## Table of density and mean nearest-neighbour distance for crystals of space group Cc

For 11 crystals of space group Cc, the table gives the density and mean nearest-neighbour distance as calculated with PET-OMat-S in UPET.

```
crystal   density (g/cm³)  mean nearest-neighbour distance (Å)
InAuSn3              8.48                                 2.91
InSbTe3              5.34                                 2.84
Cd4Te3Se             5.46                                 2.78
Cd3TeSeS             5.22                                 2.64
AlInAsP              4.15                                 2.46
In5AsP3N             5.11                                 2.44
Ga3As2P              4.74                                 2.42
Al2Se3               3.73                                 2.39
Si3GeC2              3.73                                 1.99
Mg2VInO6             4.15                                 1.92
Mg2ScVO6             3.31                                 1.91
```

- The density of InAuSn3, 8.48 g/cm³, is the highest in the table, and that of Mg2ScVO6, 3.31 g/cm³, is the lowest.
- The mean nearest-neighbour distance and the density tend to increase together across the table.
- An exception is Al2Se3: its mean nearest-neighbour distance is larger than that of Mg2VInO6 (2.39 Å against 1.92 Å), yet its density is lower (3.73 g/cm³ against 4.15 g/cm³).